For 11 sheets that contain oxygen, the mean nearest-neighbour distance and minimum direct gap were calculated with PBE in SIESTA and are given below.

```
crystal	mean nearest-neighbour distance (Å)	minimum direct gap (eV)
CrWO6	1.7249	1.292
CdSn5O6	2.2268	1.902
ZnSn2O3	2.1569	2.234
PbO	2.3794	2.443
SnPbO2	2.3139	2.511
InClO	2.3224	2.606
SrBi2O4	2.1874	2.722
ZnSn5O6	2.1795	2.761
MgSn5O6	2.1826	2.791
MgSnO2	2.0860	3.249
ZnWO4	1.8722	3.581
```

Of all entries, the minimum direct gap is largest for ZnWO4, at 3.581 eV, and smallest for CrWO6, at 1.292 eV. In this set, knowing the mean nearest-neighbour distance gives no useful indication of the minimum direct gap.